A table of crystals with the Heusler structure and their density, mean nearest-neighbour distance, maximum zone-centre phonon frequency without LO shift and minimum optical phonon frequency

This table collects 9 crystals with the Heusler structure together with their density, mean nearest-neighbour distance, maximum zone-centre phonon frequency without LO shift and minimum optical phonon frequency. The values come from calculations with PET-OMAD-S, run in UPET.

| crystal | density (g/cm³) | mean nearest-neighbour distance (Å) | max. phonon at Γ, no LO shift (cm⁻¹) | min. optical phonon at Γ (cm⁻¹) |
|---|---|---|---|---|
| VAlFe2 | 7.021 | 2.442 | 386 | 243.26 |
| LiAl2Ni | 3.990 | 2.528 | 470 | 216.20 |
| LiSc2Pt | 7.019 | 2.820 | 392 | 150.46 |
| LiCuPd2 | 9.138 | 2.557 | 389 | 144.08 |
| LiIn2Ir | 10.631 | 2.791 | 319 | 125.33 |
| ScGaNi2 | 7.281 | 2.581 | 274 | 121.10 |
| ScCdAg2 | 8.438 | 2.878 | 205 | 97.61 |
| LiCdAg2 | 8.230 | 2.800 | 312 | 94.32 |
| LuPd2Pb | 13.018 | 2.910 | 111 | 68.72 |

There is a tendency here: a higher minimum optical phonon frequency usually goes along with a smaller mean nearest-neighbour distance. Here is one case that does not fit: the minimum optical phonon frequency is 150.46 cm⁻¹ for LiSc2Pt and 121.10 cm⁻¹ for ScGaNi2, while the mean nearest-neighbour distance is 2.820 Å for LiSc2Pt and 2.581 Å for ScGaNi2, so LiSc2Pt has the larger mean nearest-neighbour distance of the two. The mean nearest-neighbour distance runs from 2.442 Å for VAlFe2 up to 2.910 Å for LuPd2Pb.